## Calculated lattice parameter a and band gap of crystals of space group Fm-3m that contain oxygen

Calculated lattice parameter a and band gap are given for 14 crystals of space group Fm-3m that contain oxygen. The calculations used PBE and were run in Quantum ESPRESSO 7.5.

| crystal | a (Å) | band gap (eV) |
|---|---|---|
| Ba2NaReO6 | 8.40 | 2.002 |
| Sr2HfSnO6 | 8.25 | 3.787 |
| Ba2YTaO6 | 8.51 | 3.458 |
| Sr2AlBiO6 | 8.04 | 0.000 |
| Ba2LaTaO6 | 8.74 | 3.532 |
| Ba2MgIrO6 | 8.17 | 0.000 |
| Ca2SnPbO6 | 8.30 | 0.000 |
| Ca2TiPbO6 | 8.11 | 1.992 |
| LiRePb2O6 | 8.00 | 1.424 |
| Ba2SrIrO6 | 8.65 | 0.000 |
| Sr2VInO6 | 8.03 | 1.682 |
| Ba2ZrHfO6 | 8.44 | 3.390 |
| Ba2CaIrO6 | 8.45 | 0.000 |
| KLaHf2O6 | 8.28 | 2.716 |

No clear dependence of the lattice parameter a on the band gap can be read from the table. Along Ba2MgIrO6 8.17 Å, Ba2CaIrO6 8.45 Å, Ba2SrIrO6 8.65 Å, the lattice parameter a grows from one member to the next.